Computed outward shift of the neighbours and maximum atomic spin moment for point defects in crystals that contain sodium

The 10 point defects in crystals that contain sodium in the table were treated with r2SCAN in the unnamed plane-wave code, and their outward shift of the neighbours and maximum atomic spin moment are given as calculated.

```
crystal     crystal structure                               defect  mean outward shift of neighbours (Å)  max. spin moment of an atom (μB)
Na2MoO4                spinel         Mo vacancy, cell of 27 atoms                                 -0.47                             1.372
ThNa2F6                 P-62m         Na vacancy, cell of 26 atoms                                 -0.05                             0.099
Na3Bi                   Fm-3m         Bi vacancy, cell of 31 atoms                                 -0.05                             0.029
NaCoO2                   R-3m         Na vacancy, cell of 27 atoms                                  0.03                             0.115
Na2Cu2TeO6               C2/m         Na vacancy, cell of 32 atoms                                  0.05                             0.677
Na6MgO4                P6_3mc         Mg vacancy, cell of 43 atoms                                  0.13                             0.632
Na3Ag2Cl5                Immm         Ag vacancy, cell of 29 atoms                                  0.15                             0.133
Na2SO4                   Fddd         Na vacancy, cell of 41 atoms                                  0.17                             0.072
Na2O             antifluorite         Na vacancy, cell of 47 atoms                                  0.17                             0.150
Na2NiO2                  Immm  Na-on-Ni antisite, cell of 35 atoms                                  0.27                             0.207
```

Ranked by maximum atomic spin moment, the crystals show no orderly sequence in outward shift of the neighbours. At the top of the maximum atomic spin moment scale stands the Mo vacancy in Na2MoO4 with 1.372 μB, at the bottom the Bi vacancy in Na3Bi with 0.029 μB.